## Table of band gaps for crystals of space group Pnma

For 6 crystals of space group Pnma, the table gives the band gaps calculated with SOGGA in VASP. HSE06+D3 was used beforehand to relax the crystal structures. No calculation is involved in the mean atomic mass, which is taken from the formula.

```
crystal,mean atomic mass (u),band gap (eV)
CO2,14.7,6.59
Se2C,56.7,2.39
CS2,25.4,3.17
Te2C,89.1,1.02
Sb2Se3,96.1,0.82
As2Se3,77.4,0.65
```

Mean atomic mass and band gap tend to move in opposite directions here: a larger band gap mostly comes with a lower mean atomic mass. Against the tendency, Te2C has a larger band gap than As2Se3 (1.02 eV against 0.65 eV) and still a mean atomic mass that is higher, 89.1 u against 77.4 u.